**Results for crystals of two elements: density of states near the Fermi level, volume per atom and minimum optical phonon frequency**

Below are 11 crystals of two elements with their density of states near the Fermi level, volume per atom and minimum optical phonon frequency. All values come from LDA calculations run in the unnamed code.

```
crystal               DOS within 0.2 eV of the Fermi level (states/eV per atom)  volume per atom (Å³)  min. optical phonon at Γ (cm⁻¹)
In2O (Pn-3m)                                                              0.517                20.443                           -96.30
Cd2Au (I4/mcm)                                                            0.330                19.530                            39.00
Al3Hg (P-6m2)                                                             0.349                17.473                            45.29
ZnGa (P4/mmm)                                                             0.372                15.640                            83.55
TiAg (P4/nmm)                                                             0.480                16.018                           100.89
NbPt3 (Cu3Au type)                                                        1.310                15.147                           109.17
Zn2Sn (antifluorite)                                                      0.262                20.227                           112.10
ThRh3 (Cu3Au type)                                                        0.826                16.477                           115.17
MoO2 (rutile)                                                             0.312                10.569                           131.68
CuAu (P4/mmm)                                                             0.267                13.782                           147.54
GaNi3 (Cu3Au type)                                                        1.103                10.623                           185.06
```

NbPt3 has the highest density of states near the Fermi level, at 1.310 states/eV per atom. Zn2Sn has the lowest, at 0.262 states/eV per atom. The volume per atom varies without a clear pattern when the crystals are ordered by density of states near the Fermi level. Zn2Sn and CuAu have nearly the same density of states near the Fermi level (0.262 states/eV per atom and 0.267 states/eV per atom) but clearly different volumes per atom (20.227 Å³ and 13.782 Å³). Calculated volumes with LDA are usually a little smaller than measured ones, leading to slightly high densities. The table lists imaginary phonon frequencies as negative numbers. Where one appears, the structure is not stable in this form.